The following table gives 7 crystals that contain hydrogen together with their band gap, density and volume per atom, as obtained from PBE+D3(BJ) calculations run in VASP 6.6.1.

```
crystal   structure  band gap (eV)  density (g/cm³)  volume per atom (Å³)
RbBH8O7         P-1           3.88            2.136                   9.9
AlH4NF4      I4/mcm           6.60            2.410                   8.3
KCuH2O2          C2           2.31            2.708                  14.0
Na3HI2       P4/mmm           3.72            2.908                  30.8
Mg4H2O5       P-3m1           4.47            3.166                   8.5
CaCdH2F2       Cmmm           3.09            3.804                  14.0
TaNbH2S6         R3           0.00            4.841                  16.1
```

The volume per atom runs against the band gap here. In most pairs of crystals, the one with the larger band gap has the smaller volume per atom. One exception is worth pointing out: Na3HI2 has a larger band gap than KCuH2O2 (3.72 eV against 2.31 eV), but its volume per atom is larger, 30.8 Å³ compared with 14.0 Å³. With PBE+D3(BJ), calculated band gaps tend to come out smaller than the measured values.